SevenNet-0 calculations in SevenNet 0.13.0 give the formation energy, density and volume per atom of the 9 crystals of space group Pmm2 listed here. Not all of these crystals need be makeable, and calculations of this kind cannot tell. Some exist only on paper.

| crystal | formation energy (eV/atom) | density (g/cm³) | volume per atom (Å³) |
|---|---|---|---|
| AlBiAsP | -0.1665 | 5.174 | 27.43 |
| CaS3 | -0.8095 | 2.647 | 21.37 |
| LaTaSn2O6 | -2.2747 | 6.179 | 17.56 |
| ZrTiSiGe | -0.6208 | 5.837 | 17.06 |
| ZrTiW2Si4 | -0.3810 | 8.155 | 15.76 |
| LiHf2AlO6 | -2.9343 | 6.239 | 12.96 |
| Fe3Co4Ni4Pt | -0.0461 | 10.119 | 11.39 |
| Hf3TiO8 | -3.3755 | 8.865 | 11.10 |
| Ti3TaN4 | -1.4482 | 7.764 | 10.17 |

Crystals with a higher density mostly have a smaller volume per atom. Against this tendency, Fe3Co4Ni4Pt has a higher density than Ti3TaN4 (10.119 g/cm³ against 7.764 g/cm³) and yet a larger volume per atom (11.39 Å³ against 10.17 Å³). Fe3Co4Ni4Pt takes up more room per atom than Ti3TaN4 and is still denser. Its atoms weigh 69.43 u on average, those of Ti3TaN4 only 47.57 u, and this difference in mass decides the density.